Calculated band gap and electron affinity for films that contain indium

The following data cover 7 films that contain indium. For each, the table gives the band gap and electron affinity, calculated with PBEsol in CP2K 2026.2. The crystal structures were relaxed beforehand with r2SCAN, a different method from the one used for the values here.

| crystal | crystal structure | film | band gap (eV) | electron affinity (eV) |
|---|---|---|---|---|
| In2O3(100) | C2/m | 11.6 Å | 0.667 | 5.8 |
| AlInCu2O4(10-10) | P-3m1 | 13.3 Å | 0.196 | 4.7 |
| GaInAs2(100) | Pmn2_1 | 16.5 Å | 0.593 | 4.3 |
| Al2In3As3P2(11-20) | R3m | 6.2 Å | 0.573 | 4.8 |
| MgHfIn2O6(11-20) | P-3m1 | 5.2 Å | 1.735 | 3.9 |
| InGaZnO4(11-20) | R3m | 6.6 Å | 1.520 | 4.8 |
| Ga3In2As4P(11-20) | R3m | 6.1 Å | 0.358 | 4.7 |

For these crystals the band gap and the electron affinity appear unrelated, at least in any way that is clear from the table. The band gap ranges from 0.196 eV for AlInCu2O4(10-10) to 1.735 eV for MgHfIn2O6(11-20). The 4 crystals that contain oxygen have a mean band gap of 1.030 eV. For the others the mean is 0.508 eV.